Exercise: density of states near the Fermi level and formation energy for a set of crystals of space group P2_1

The density of states near the Fermi level and formation energy of 7 crystals of space group P2_1 appear in the table that follows. They come from calculations with PBEsol, carried out in VASP. The mean atomic mass is not a result of the calculations. It follows directly from the chemical formula.

| crystal | mean atomic mass (u) | DOS within 0.2 eV of the Fermi level (states/eV per atom) | formation energy (eV/atom) |
|---|---|---|---|
| Al2CuPt | 78.1 | 0.3 | -0.65 |
| CoReSi2 | 75.3 | 0.4 | -0.47 |
| Pt2SiGe | 122.7 | 0.3 | -0.46 |
| CoNiSiGe | 54.6 | 0.4 | -0.43 |
| CoPtGe2 | 99.8 | 0.5 | -0.22 |
| InNi2Sb | 88.5 | 0.5 | -0.05 |
| Ru2SiPb | 109.4 | 0.7 | 0.06 |

The formation energy and the density of states near the Fermi level broadly rise together: the crystals with a higher formation energy are, for the most part, those with a higher density of states near the Fermi level. This does not hold for every pair. Although the formation energy of Pt2SiGe (-0.46 eV/atom) is higher than that of CoReSi2 (-0.47 eV/atom), the density of states near the Fermi level of Pt2SiGe is lower: 0.3 states/eV per atom against 0.4 states/eV per atom.